# Crystals of three elements: elastic constant C44, formation energy, Young's modulus and elastic constant C11

The rows hold 7 crystals of three elements. Their elastic constant C44, formation energy, Young's modulus and elastic constant C11 are calculated values, obtained with HSE06 in VASP 6.6.1.

```
crystal         structure  C44 (GPa)  formation energy (eV/atom)  Young's modulus (GPa)  C11 (GPa)
B2PN                P-4m2     266.16                       -0.34                    526     546.55
B2AsP               P-4m2     178.05                       -0.29                    353     380.84
CaGeO3   cubic perovskite     149.64                       -2.30                    330     356.85
LaAlO3               R-3c     115.19                       -3.50                    260     346.33
AlAgS2               P3m1      22.34                       -0.81                     91     132.80
ScCuS2               R-3m       1.92                       -1.44                     39      89.79
MgSnAs2             I-42d      35.63                       -0.41                     66      76.47
```

The Young's modulus of B2PN is the highest here, at 526 GPa. That of ScCuS2 is the lowest, at 39 GPa. Crystals with a higher elastic constant C11 tend to have a higher Young's modulus. Compare ScCuS2 with MgSnAs2. The elastic constant C11 is 89.79 GPa for ScCuS2 and 76.47 GPa for MgSnAs2. The Young's modulus is 39 GPa and 66 GPa. So ScCuS2 has the higher elastic constant C11 and yet the lower Young's modulus.